### Computed density and volume per atom across crystals of two elements

The following values of density and volume per atom were calculated for 11 crystals of two elements with PBE, using VASP. The mean atomic mass is derived from the formula of each crystal and is not a calculated quantity.

| crystal | density (g/cm³) | volume per atom (Å³) | mean atomic mass (u) |
|---|---|---|---|
| RbH3 (Amm2) | 2.2 | 16.8 | 22.1 |
| RbSi8 (Cmmm) | 2.7 | 21.0 | 34.5 |
| LiBr (I4mm) | 3.4 | 20.9 | 43.4 |
| GaSe5 (P-62m) | 5.8 | 22.2 | 77.4 |
| Zr5N (F-43m) | 5.9 | 21.9 | 78.4 |
| AuS2 (Pnnm) | 6.1 | 23.8 | 87.0 |
| Pr2B (P-62m) | 6.1 | 26.6 | 97.5 |
| RuB3 (Cu3Au type) | 6.8 | 8.1 | 33.4 |
| Ti4Pt3 (Pm-3m) | 9.5 | 19.3 | 111.0 |
| Hf3F (Fm-3m) | 11.6 | 19.8 | 138.6 |
| Lu3Au (Fm-3m) | 12.1 | 24.8 | 180.5 |

- Crystals with a higher mean atomic mass tend to have a higher density.
- The tendency does not hold for GaSe5 and RuB3. The mean atomic mass of GaSe5 is higher, 77.4 u against 33.4 u, but its density, 5.8 g/cm³, is lower than that of RuB3, 6.8 g/cm³.
- The volume per atom of GaSe5 is 22.2 Å³, against 8.1 Å³ for RuB3. This is why GaSe5 is less dense than RuB3 even though its mean atomic mass is higher.

PBE tends to overestimate volumes slightly. The densities are accordingly expected to be slightly too low.